The following table summarises calculated density, elastic constant C11, elastic constant C13 and elastic constant C33 for 6 crystals that contain indium, obtained with CHGNet 0.3.0 in the chgnet package.

| crystal | density (g/cm³) | C11 (GPa) | C13 (GPa) | C33 (GPa) |
|---|---|---|---|---|
| VInO3 (R3c) | 5.974 | 136.9 | 117.0 | 157.7 |
| InFe2BiO6 (R3) | 7.172 | 181.2 | 60.2 | 116.3 |
| InP (wurtzite) | 4.583 | 54.3 | 30.3 | 57.0 |
| GaInSb2 (P3m1) | 5.359 | 42.5 | 33.4 | 53.5 |
| SrIn2As2 (P6_3/mmc) | 5.169 | 28.9 | 26.0 | 36.8 |
| LiInTe2 (I-42d) | 4.625 | 32.7 | 31.3 | 35.0 |

On the whole, the density follows the elastic constant C13, with crystals of higher elastic constant C13 mostly showing a higher density. The trend does not hold for every pair. For VInO3 the elastic constant C13 is 117.0 GPa, higher than the 60.2 GPa of InFe2BiO6, but the density of VInO3 is 5.974 g/cm³, which is lower than the 7.172 g/cm³ found for InFe2BiO6. The two ends of the range in density are marked by InFe2BiO6, with 7.172 g/cm³, and by InP, with 4.583 g/cm³.